A table of ionisation energy, electron affinity and minimum direct gap for films that contain oxygen

Collected here are 11 films that contain oxygen together with their ionisation energy, electron affinity and minimum direct gap, as calculated in the unnamed code with HSEsol. The geometries were taken from an earlier relaxation with r2SCAN, a method different from the one used here.

```
crystal            crystal structure    film  ionisation energy (eV)  electron affinity (eV)  minimum direct gap (eV)
NaIO4(001)                    I4_1/a   5.7 Å                    9.55                    5.20                      4.4
CdO(001)                    P4_2/mnm   7.2 Å                    6.60                    4.83                      1.8
TaVO5(010)                    P2_1/m   9.3 Å                    7.45                    4.78                      2.7
MgZn4O5(100)                    C2/m   8.7 Å                    5.52                    4.68                      0.8
Mg3Zn2CdO6(10-10)               P31m  10.0 Å                    6.91                    3.61                      3.3
MgZnO2(010)                     C2/m   6.0 Å                    5.79                    3.23                      2.6
LiNbO3(001)                     C2/c  14.7 Å                    7.22                    3.12                      4.1
TiZnO3(0001)                     R-3   4.6 Å                    6.97                    2.45                      4.9
ThSiO4(110)                 I4_1/amd  10.1 Å                    8.10                    2.34                      5.8
MgTiO3(0001)                     R-3   9.2 Å                    6.83                    1.50                      5.4
Cs2O(11-20)                     R-3m   6.2 Å                    2.92                    1.21                      1.7
```

Of the crystals in the table, ThSiO4(110) has the largest minimum direct gap, at 5.8 eV, while MgZn4O5(100) has the smallest, at 0.8 eV. The minimum direct gap and the ionisation energy largely go together: a larger minimum direct gap usually comes with a higher ionisation energy. MgTiO3(0001) and TaVO5(010) provide a counterexample. The minimum direct gap of MgTiO3(0001) is larger (5.4 eV against 2.7 eV), but the ionisation energy of MgTiO3(0001) is lower (6.83 eV against 7.45 eV).